# Table of density of states near the Fermi level and Fermi velocity for crystals of space group P6/mmm

Listed here are density of states near the Fermi level and Fermi velocity for 9 crystals of space group P6/mmm. They were obtained from calculations with FLEUR MaX-R8.1 at the PBE level. The crystal structures had been relaxed with PBEsol before these calculations.

\begin{tabular}{lrr}
\hline
crystal & DOS within 0.2 eV of the Fermi level (states/eV per atom) & mean Fermi velocity (×10⁵ m/s) \\
\hline
CrB2 & 0.86 & 2.71 \\
In & 0.56 & 13.01 \\
Sb & 0.55 & 15.29 \\
Sn & 0.49 & 14.22 \\
MoB2 & 0.49 & 6.56 \\
WB2 & 0.45 & 7.56 \\
TaB2 & 0.32 & 8.83 \\
ScB2 & 0.30 & 6.03 \\
MnB2 & 0.30 & 5.07 \\
\hline
\end{tabular}

No clear relation between the density of states near the Fermi level and the Fermi velocity is apparent in this table.